Below are product of resistivity and mean free path and Drude plasma energy for 18 elemental crystals. Every value is a calculated result. The calculations used PBEsol and were run in FLEUR. PBE was used for an earlier relaxation of the crystal structures.

| crystal | resistivity × mean free path (×10⁻¹⁶ Ω m²) | Drude plasma energy (eV) |
|---|---|---|
| Ba (fcc) | 25.64 | 2.4 |
| Ti (hcp) | 11.75 | 3.8 |
| Zr (hcp) | 13.58 | 4.0 |
| Ca (fcc) | 11.78 | 4.3 |
| La (fcc) | 7.88 | 5.3 |
| Zr (fcc) | 5.89 | 6.6 |
| Li (bcc) | 9.44 | 6.7 |
| W (bcc) | 8.36 | 7.5 |
| Tc (hcp) | 4.92 | 8.1 |
| Pt (fcc) | 3.56 | 8.5 |
| Mo (bcc) | 6.05 | 8.6 |
| Ru (hcp) | 4.69 | 8.6 |
| Au (fcc) | 8.72 | 8.6 |
| Ag (fcc) | 8.67 | 9.0 |
| Nb (bcc) | 3.96 | 9.1 |
| Rh (fcc) | 3.30 | 9.8 |
| In (I4/mmm) | 7.50 | 10.0 |
| Ir (fcc) | 3.75 | 10.4 |

The product of resistivity and mean free path is largest for Ba (25.64 ×10⁻¹⁶ Ω m²) and smallest for Rh (3.30 ×10⁻¹⁶ Ω m²). Crystals with a larger product of resistivity and mean free path mostly have a lower Drude plasma energy.

Compare In with Pt. The product of resistivity and mean free path is 7.50 ×10⁻¹⁶ Ω m² for In and 3.56 ×10⁻¹⁶ Ω m² for Pt, so it is larger for In. The Drude plasma energy is 10.0 eV for In and 8.5 eV for Pt, which is higher for In. Another exception is Au compared with Zr (fcc). Au has the larger product of resistivity and mean free path, at 8.72 ×10⁻¹⁶ Ω m² against 5.89 ×10⁻¹⁶ Ω m². Its Drude plasma energy is nonetheless higher, at 8.6 eV against 6.6 eV.